## Crystals of three elements compared by maximum zone-centre phonon frequency without LO shift, volume per atom and minimum optical phonon frequency

The maximum zone-centre phonon frequency without LO shift, volume per atom and minimum optical phonon frequency of 10 crystals of three elements were calculated with PBE, using VASP, and are collected in the table.

```
crystal      structure  max. phonon at Γ, no LO shift (cm⁻¹)  volume per atom (Å³)  min. optical phonon at Γ (cm⁻¹)
HfSiC2           P-4m2                                 736.4                  13.2                            215.3
Ga3As2P           Imm2                                 339.1                  22.7                             77.8
Tl3SbS3            R3m                                 308.6                  30.4                             27.9
Mg2ZnS3           Immm                                 285.5                  17.5                             54.8
FeNi2Si        Heusler                                 278.0                  11.3                            156.9
Ta2VMn            P2/m                                 259.6                  15.3                            111.6
MgZnTe2            R3m                                 253.9                  32.0                             39.8
Ga4InAs5          Imm2                                 249.3                  24.9                             49.9
Zn2NiPd         P4/mmm                                 214.7                  13.3                            139.2
AlInCu    half-Heusler                                 205.0                  18.9                            167.2
```

At 32.0 Å³, the volume per atom of MgZnTe2 is the largest in the table. That of FeNi2Si, 11.3 Å³, is the smallest. The minimum optical phonon frequency tends to fall as the volume per atom rises.

Compare AlInCu with Ta2VMn: the volume per atom is 18.9 Å³ and 15.3 Å³ respectively, so AlInCu has the larger volume per atom, yet its minimum optical phonon frequency is higher (167.2 cm⁻¹ against 111.6 cm⁻¹). The volume per atom hardly differs between HfSiC2 and Zn2NiPd (13.2 Å³, 13.3 Å³), while the minimum optical phonon frequency does: 215.3 cm⁻¹ against 139.2 cm⁻¹.